**Elastic constant C33 and Young's modulus computed for crystals that contain nickel**

Calculations with r2SCAN in the unnamed code yielded the elastic constant C33 and Young's modulus of 7 crystals that contain nickel, which are listed below. Some of the crystals considered here exist only on paper, and calculations of this type cannot show whether all of them can be made.

```
crystal               C33 (GPa)  Young's modulus (GPa)
MnNiSn (P6_3/mmc)        145.63                   98.0
SrTiNiAs2 (I-4m2)         93.04                   78.9
Ti2Ni3S2 (R-3m)          275.24                  153.4
Al6Ni3PtRu2 (P4/mmm)     323.40                  250.7
Co7Ni2 (P-31m)           425.00                  256.2
Ti2GaNi2P (R3m)          299.44                  226.6
ThAl8Ni4 (I4/mmm)        261.75                  223.7
```

The highest elastic constant C33 in the table is that of Co7Ni2, at 425.00 GPa, whereas SrTiNiAs2, at 93.04 GPa, has the lowest. In general, a higher Young's modulus is accompanied by a higher elastic constant C33. Not all crystals follow this pattern. The Young's modulus is higher for ThAl8Ni4 (223.7 GPa) than for Ti2Ni3S2 (153.4 GPa), whereas the elastic constant C33 of ThAl8Ni4 (261.75 GPa) is lower than that of Ti2Ni3S2 (275.24 GPa).